**Calculated lattice parameter a and band gap of crystals with the rock-salt structure**

The following table summarises the lattice parameter a and band gap obtained so far for 8 crystals with the rock-salt structure. Every value comes from a calculation with MS2, run in GPAW.

```
crystal  a (Å)  band gap (eV)
LaO      5.121          0.000
ZnO      4.271          0.903
BN       3.479          1.503
GaN      4.239          0.749
HfC      4.624          0.000
LaN      5.278          0.000
ZrO      4.554          0.000
AlN      4.044          5.115
```

For the series BN 1.503 eV, AlN 5.115 eV, GaN 0.749 eV, in which one element is exchanged for heavier members of its group, the band gap changes direction along the way. As the lattice parameter a becomes larger, the band gap generally becomes smaller, though a few crystals may depart from this pattern. This tendency does not hold everywhere. ZnO has a larger lattice parameter a than GaN (4.271 Å against 4.239 Å), yet its band gap of 0.903 eV is larger than the 0.749 eV of GaN. The 4 crystals that contain nitrogen have a mean band gap of 1.842 eV, against 0.226 eV for the remaining ones.